The table below lists the transverse speed of sound, Young's modulus and Poisson's ratio of 11 crystals that contain silicon. I calculated all values with PET-OMAD-S in UPET.

| crystal | structure | transverse speed of sound (km/s) | Young's modulus (GPa) | Poisson's ratio |
|---|---|---|---|---|
| SiGeO4 | I-4 | 3.047 | 60.93 | 0.113 |
| Si6GeC7 | R3m | 6.813 | 399.86 | 0.180 |
| ZrSiSe | P4/nmm | 3.433 | 177.02 | 0.228 |
| Zr4Ag4Si3Ge5 | I4mm | 2.934 | 163.94 | 0.266 |
| HfSi2 | Cmcm | 3.329 | 221.12 | 0.222 |
| LiAlSi | half-Heusler | 5.037 | 121.83 | 0.196 |
| ZrHfPd2Si4 | Pm | 2.289 | 111.86 | 0.368 |
| Ti3Ta3Si2B | P31m | 3.345 | 264.30 | 0.247 |
| HfMoSi | Fmmm | 3.007 | 241.88 | 0.268 |
| Si4GeSn2C5 | Pm | 4.549 | 252.67 | 0.211 |
| Si5Ge6Pb | Pmm2 | 2.768 | 93.44 | 0.272 |

Of all the crystals here, ZrHfPd2Si4 has the highest Poisson's ratio (0.368), while SiGeO4 has the lowest (0.113). As a tendency, the transverse speed of sound falls as the Poisson's ratio rises in this table.

Compare ZrSiSe with SiGeO4. Although ZrSiSe has the higher Poisson's ratio, 0.228 against 0.113, its transverse speed of sound of 3.433 km/s is higher than that of SiGeO4, 3.047 km/s. If I take the 3 crystals that contain zirconium, their Poisson's ratios average 0.287. For the rest of the table the average is 0.214.